We look at the volume per atom and density of 10 crystals of three elements. The numbers are calculated, not measured. The method is PBE, and the program is CP2K. The column for mean atomic mass comes from the chemical formula alone.

```json
[
  {"crystal": "In2Ni3Pd", "structure": "I4mm", "mean atomic mass (u)": 85.36, "volume per atom (Å³)": 15.89, "density (g/cm³)": 8.92},
  {"crystal": "ScBiO3", "structure": "R3c", "mean atomic mass (u)": 60.39, "volume per atom (Å³)": 14.19, "density (g/cm³)": 7.07},
  {"crystal": "TaNbBi2", "structure": "Imm2", "mean atomic mass (u)": 172.95, "volume per atom (Å³)": 23.71, "density (g/cm³)": 12.12},
  {"crystal": "CdPtPb", "structure": "P-42m", "mean atomic mass (u)": 171.56, "volume per atom (Å³)": 24.43, "density (g/cm³)": 11.66},
  {"crystal": "HfSn3C4", "structure": "P-43m", "mean atomic mass (u)": 72.83, "volume per atom (Å³)": 16.64, "density (g/cm³)": 7.27},
  {"crystal": "Ga4As3P", "structure": "P-43m", "mean atomic mass (u)": 66.83, "volume per atom (Å³)": 23.20, "density (g/cm³)": 4.78},
  {"crystal": "Mg3BiAs", "structure": "Pmm2", "mean atomic mass (u)": 71.36, "volume per atom (Å³)": 28.64, "density (g/cm³)": 4.14},
  {"crystal": "Si5Ge2C5", "structure": "Pmm2", "mean atomic mass (u)": 28.81, "volume per atom (Å³)": 12.51, "density (g/cm³)": 3.82},
  {"crystal": "TaNbCo6", "structure": "P4/mmm", "mean atomic mass (u)": 78.43, "volume per atom (Å³)": 12.01, "density (g/cm³)": 10.84},
  {"crystal": "YScN2", "structure": "I4_1/amd", "mean atomic mass (u)": 40.47, "volume per atom (Å³)": 13.20, "density (g/cm³)": 5.09}
]
```

Of all crystals in the table, TaNbBi2 has the highest density, at 12.12 g/cm³. The lowest density belongs to Si5Ge2C5, at 3.82 g/cm³. The mean atomic mass and the density tend to go together. A higher mean atomic mass mostly comes with a higher density.

Mg3BiAs and ScBiO3 do not fit the tendency. Mg3BiAs has a higher mean atomic mass (71.36 u, against 60.39 u for ScBiO3). Its density is lower all the same (4.14 g/cm³, against 7.07 g/cm³). Why is Mg3BiAs less dense than ScBiO3? Not because its atoms are lighter, since they are not. The cause is space: 28.64 Å³ per atom in Mg3BiAs, 14.19 Å³ in ScBiO3. Density divides mean atomic mass by volume per atom. The larger volume wins.